The table below lists the minimum direct gap and surface energy of 16 films that contain oxygen, calculated with r2SCAN in the unnamed plane-wave code.

| crystal | crystal structure | film | minimum direct gap (eV) | surface energy (J/m²) |
|---|---|---|---|---|
| YNbO4(010) | C2/c | 5.5 Å | 4.572 | 1.286 |
| ZnAlInO4(11-20) | R3m | 8.2 Å | 2.306 | 1.302 |
| ThSiO4(100) | I4_1/amd | 10.7 Å | 5.113 | 0.912 |
| LaY3O6(11-20) | P3m1 | 3.7 Å | 3.421 | 1.195 |
| Y2Hf2O7(010) | C2/m | 9.4 Å | 4.222 | 1.376 |
| MgTiO3(0001) | R-3 | 13.9 Å | 4.029 | 1.209 |
| ScTaO4(110) | P2/c | 11.0 Å | 3.806 | 1.613 |
| MgZn4O5(110) | I4/mmm | 6.4 Å | 2.305 | 0.891 |
| ZrGeO4(010) | Cmmm | 10.0 Å | 1.315 | 1.389 |
| AlInCu2O4(10-10) | P-3m1 | 5.3 Å | 1.532 | 0.747 |
| Sr2HfSnO6(100) | I4/m | 8.7 Å | 3.110 | 1.402 |
| ZnO(10-10) | wurtzite | 14.2 Å | 1.218 | 1.113 |
| Sr2ScBiO6(11-20) | R-3 | 11.6 Å | 1.637 | 1.215 |
| Mg2SnO4(100) | Pbam | 13.0 Å | 2.412 | 1.807 |
| NaIO4(001) | I4_1/a | 8.5 Å | 2.943 | 0.250 |
| YTaO4(110) | C2/c | 4.7 Å | 5.020 | 1.195 |

The largest minimum direct gap in the table belongs to ThSiO4(100) (5.113 eV), whereas the smallest minimum direct gap is found for ZnO(10-10) (1.218 eV). Within this set, the surface energy shows no evident dependence on the minimum direct gap. The 4 crystals that contain yttrium have a mean minimum direct gap of 4.309 eV, compared with 2.644 eV for the remaining ones.